## Computed maximum atomic spin moment and density of states near the Fermi level for point defects in crystals that contain nickel

Each of the 15 point defects in crystals that contain nickel below is given with its maximum atomic spin moment and density of states near the Fermi level. These were calculated with PBEsol in FLEUR. The structures were not relaxed with the method used here. They were relaxed with PBE first.

| crystal | crystal structure | defect | max. spin moment of an atom (μB) | DOS within 0.4 eV of the Fermi level (states/eV per atom) |
|---|---|---|---|---|
| Co2Ni9Pt | P4/mmm | 11.1% Cu | 1.8 | 1.453 |
| FeNi | P4mm | 25% Al | 2.7 | 0.842 |
| CoNiPdPt | Pmmm | 25% Al | 2.0 | 1.331 |
| Ni3Ag3Sn2 | P-4m2 | 16.7% Fe | 2.4 | 0.598 |
| Al2Ni3Pt3 | Pmmm | 25% Fe, +2.4% biaxial strain in the (001) plane | 3.1 | 0.756 |
| Mn2Co3Ni3 | P-4m2 | 16.7% Zn | 3.0 | 1.290 |
| Fe3CoNi2 | P4/mmm | 16.7% Ru, +1% biaxial strain in the (001) plane | 2.6 | 1.213 |
| FeCoNiPt | Pmmm | 25% Au, −1% biaxial strain in the (001) plane | 2.9 | 0.826 |
| FeNiPt | P3m1 | 25% Co, −1% biaxial strain in the (0001) plane | 2.9 | 0.966 |
| NiSi | Pnma | 25% Fe | 0.5 | 0.322 |
| Al2CoNi | P4/mmm | 25% Au | 0.6 | 0.494 |
| FeNi3 | Cu3Au type | Co-doped, cell of 32 atoms | 2.9 | 0.956 |
| Ni | fcc | Zn-doped, cell of 27 atoms | 0.7 | 1.529 |
| NiPd | R-3m | 25% Cd | 0.8 | 1.357 |
| AlCo2Ni | I4/mmm | 20% Cd | 1.5 | 1.172 |

In this table, the density of states near the Fermi level does not clearly track the maximum atomic spin moment.